Below you'll find the mean nearest-neighbour distance and density of 13 crystals that contain sulfur. Everything was calculated in SevenNet at the SevenNet-0+D3(BJ) level. The mean atomic mass is fixed by the formula alone and isn't an output of the calculations.

```
crystal              mean nearest-neighbour distance (Å)  density (g/cm³)  mean atomic mass (u)
W2MoS6 (Cm)                                         2.41            6.993                    73
PtSnSe2S2 (C2/m)                                    2.48            6.749                    89
ZnAl2Se2S2 (Cmm2)                                   2.32            3.710                    49
In4CuAg3S8 (Pm)                                     2.40            4.888                    69
Zr2HfTiS8 (I-42m)                                   2.48            4.688                    55
Hg5SeS4 (Imm2)                                      2.57            7.530                   121
Sc2ZnSe2S2 (Cmm2)                                   2.42            3.486                    54
Cd2HgSeS2 (Imm2)                                    2.57            5.905                    95
VCu3S4 (P-43m)                                      2.24            4.113                    46
Al2SeS (P-6m2)                                      2.37            3.005                    41
Ga4TeSeS2 (R3m)                                     2.44            4.746                    69
PtSnS4 (P2/m)                                       2.43            6.267                    74
CuBSeS (I2_12_12_1)                                 2.04            5.105                    46
```

- Roughly speaking, crystals with a larger mean nearest-neighbour distance tend to have a higher mean atomic mass too.
- Zr2HfTiS8 and W2MoS6 don't follow the trend. The mean nearest-neighbour distance of Zr2HfTiS8 is 2.48 Å, that of W2MoS6 2.41 Å, yet Zr2HfTiS8 has the lower mean atomic mass: 55 u against 73 u.
- There's a further exception with In4CuAg3S8 and Sc2ZnSe2S2. The mean nearest-neighbour distance of Sc2ZnSe2S2 (2.42 Å) is larger than that of In4CuAg3S8 (2.40 Å), and yet the mean atomic mass of Sc2ZnSe2S2, 54 u, is lower than that of In4CuAg3S8, 69 u.